Consider the following 13 crystals of four elements. Their minimum direct gaps were calculated using VASP 6.6.1 at the r2SCAN+D3(BJ) level, and the results are given in the table. All geometries were taken from earlier relaxations with PBEsol. Unlike the other columns, the mean atomic mass needs no calculation beyond the formula itself.

| crystal | minimum direct gap (eV) | mean atomic mass (u) |
|---|---|---|
| Cd6Te2SeS3 (P3m1) | 0.29 | 92 |
| Cs2GeSnCl6 (P4/mmm) | 0.35 | 67 |
| KAg2SbTe4 (I-42m) | 0.44 | 111 |
| Ga2In3As2P3 (Imm2) | 0.80 | 73 |
| ZnCd5Se4S2 (P3m1) | 1.18 | 84 |
| Rb2InAgCl6 (Fm-3m) | 1.42 | 61 |
| AlInAsP (P3m1) | 1.75 | 62 |
| Bi2SeCl2O (P-4m2) | 1.78 | 97 |
| MgCd2SeS2 (I-4m2) | 1.93 | 65 |
| K2Na2I2O (I4/mmm) | 1.98 | 56 |
| Al2GaAsP2 (Cm) | 2.01 | 43 |
| ZnAl4CdO8 (Cm) | 2.55 | 30 |
| CdSiH2O4 (Pm) | 3.25 | 26 |

Crystals with a higher mean atomic mass tend, on the whole, to have a smaller minimum direct gap. Compare Bi2SeCl2O with Cs2GeSnCl6: Bi2SeCl2O has the higher mean atomic mass, 97 u as against 67 u, and yet its minimum direct gap (1.78 eV) is larger than that of Cs2GeSnCl6 (0.35 eV). Of the crystals listed, 4 contain oxygen. Their mean minimum direct gap is 2.39 eV, against 1.13 eV for the others. At one end of the range of minimum direct gaps stands CdSiH2O4, with 3.25 eV. At the other end is Cd6Te2SeS3, with 0.29 eV. Calculations of this sort leave open whether all of these crystals can be made. Some of them exist only on paper.